## Calculated volume per atom and density of states near the Fermi level for crystals of two elements

rev-vdW-DF2 calculations in VASP supply the volume per atom and density of states near the Fermi level for the 13 crystals of two elements of this table.

| crystal | structure | volume per atom (Å³) | DOS within 0.2 eV of the Fermi level (states/eV per atom) |
|---|---|---|---|
| TaS2 | CdI2 type | 19.1 | 0.49 |
| FeCl2 | CdI2 type | 20.3 | 0.81 |
| BN | WC type | 5.9 | 0.22 |
| WC | R3m | 10.5 | 0.42 |
| CuO2 | Cmcm | 9.4 | 1.00 |
| SnTe2 | CdI2 type | 31.3 | 0.58 |
| Al3Ag | Pmmm | 16.7 | 0.33 |
| AuN2 | Fmmm | 15.4 | 0.66 |
| NiSe | R3m | 15.9 | 0.55 |
| Ge2Sn | I4/mmm | 21.8 | 0.54 |
| Nb3Sb | Pm-3n | 18.5 | 0.59 |
| GeSe | zinc blende | 31.3 | 0.20 |
| Al3Mo | I4/mmm | 15.0 | 0.78 |

Sorting the table by density of states near the Fermi level leaves the volume per atom without a clear pattern.